**Elastic constant C11 and shear modulus of crystals that contain magnesium**

All values below are calculated results, not measurements: elastic constant C11 and shear modulus of 7 crystals that contain magnesium, obtained with PBE using GPAW.

| crystal | structure | C11 (GPa) | shear modulus (GPa) |
|---|---|---|---|
| MgPb3 | P-6m2 | 54.73 | 8 |
| MgHgTeSe | R3m | 56.92 | 12 |
| MgCd3S4 | P3m1 | 79.83 | 18 |
| MgSnTe2 | P4/mmm | 76.29 | 26 |
| Mg7Nb | Fm-3m | 69.00 | 29 |
| MgSnSe2 | P4/mmm | 90.61 | 30 |
| SrMg2P2 | P-3m1 | 109.44 | 41 |

- Crystals with a higher shear modulus tend to have a higher elastic constant C11 as well, though not without exceptions.
- Compare Mg7Nb with MgCd3S4: shear modulus 29 GPa against 18 GPa, so Mg7Nb has the higher shear modulus. Its elastic constant C11, 69.00 GPa, is still lower than the 79.83 GPa of MgCd3S4.
- The highest elastic constant C11 in the table belongs to SrMg2P2 (109.44 GPa), the lowest to MgPb3 (54.73 GPa).